For 17 films that contain mercury, I ran HSE06 calculations in VASP and collected the electron affinity and minimum direct gap in the table below. These runs start from structures that had already been relaxed with PBE.

```
crystal	crystal structure	film	electron affinity (eV)	minimum direct gap (eV)
HgSe(110)	zinc blende	20.0 Å	5.301	0.5
HgS(10-10)	P6_3mc	7.4 Å	4.841	1.3
HgTe(110)	zinc blende	7.1 Å	4.096	1.3
HgZnTe2(11-20)	R3m	11.3 Å	4.063	1.5
HgCdSe2(110)	Pmn2_1	11.4 Å	4.542	1.5
ZnHg2Te3(100)	Imm2	9.1 Å	4.023	1.5
CdHg2Te2S(11-20)	P3m1	9.1 Å	4.161	1.6
CdHgTeSe(11-20)	R3m	9.1 Å	4.153	1.6
CdHgTeS(11-20)	P3m1	8.9 Å	4.257	1.8
Cu2HgI4(101)	I-42m	11.1 Å	4.139	2.0
CdHgS2(11-20)	R3m	6.3 Å	4.182	2.2
Cd2HgSeS2(11-20)	P3m1	6.4 Å	4.078	2.2
HgCdTe2(11-20)	R3m	4.7 Å	3.459	2.2
ZnHg2SeS2(11-20)	P3m1	4.2 Å	3.880	2.4
ZnHgSeS(11-20)	P3m1	6.2 Å	4.002	2.5
ZnHgTeSe(11-20)	R3m	4.4 Å	3.480	2.5
ZnCdHgSe3(11-20)	P3m1	4.3 Å	3.693	2.5
```

The electron affinity and the minimum direct gap tend to move in opposite directions in this table. An exception to this is CdHgS2(11-20) compared with ZnHg2Te3(100). Its electron affinity is larger (4.182 eV against 4.023 eV), and still its minimum direct gap (2.2 eV) is larger than that of ZnHg2Te3(100) (1.5 eV).

The trend also fails for CdHgTeS(11-20) and HgTe(110). For CdHgTeS(11-20) the electron affinity is 4.257 eV, against 4.096 eV for HgTe(110), so its electron affinity is larger. Its minimum direct gap, however, is larger: 1.8 eV compared with 1.3 eV. HgTe(110) and Cd2HgSeS2(11-20) have nearly the same electron affinity (4.096 eV and 4.078 eV), but clearly different minimum direct gaps: 1.3 eV and 2.2 eV.